This memo reports the refractive index and band gap of 9 crystals that contain germanium. All values were calculated with PBEsol using VASP.

```
crystal            long-wavelength refractive index  band gap (eV)
Li8GeSnO8 (Amm2)                                1.8           3.21
Li2GeTeO6 (R3)                                  1.9           3.21
Th2SiGeO8 (I-4m2)                               2.0           4.38
GeO2 (Pbcn)                                     2.1           1.90
ScTaGe2O8 (I-4m2)                               2.2           3.81
HfGe3O8 (P-42m)                                 2.3           1.73
Ti3GeO8 (C222)                                  2.4           2.38
TiGeO3 (R-3)                                    2.5           1.05
GeSnSe2S2 (C2)                                  2.7           1.54
```

Of the crystals in the table, GeSnSe2S2 has the highest refractive index, at 2.7, and Li8GeSnO8 has the lowest, at 1.8. As a rule, though not without exceptions, the crystals with the larger band gap are those with the lower refractive index. One exception is Th2SiGeO8, compared with Li8GeSnO8. Although the band gap of Th2SiGeO8 is larger (4.38 eV against 3.21 eV), its refractive index (2.0) is higher than that of Li8GeSnO8 (1.8).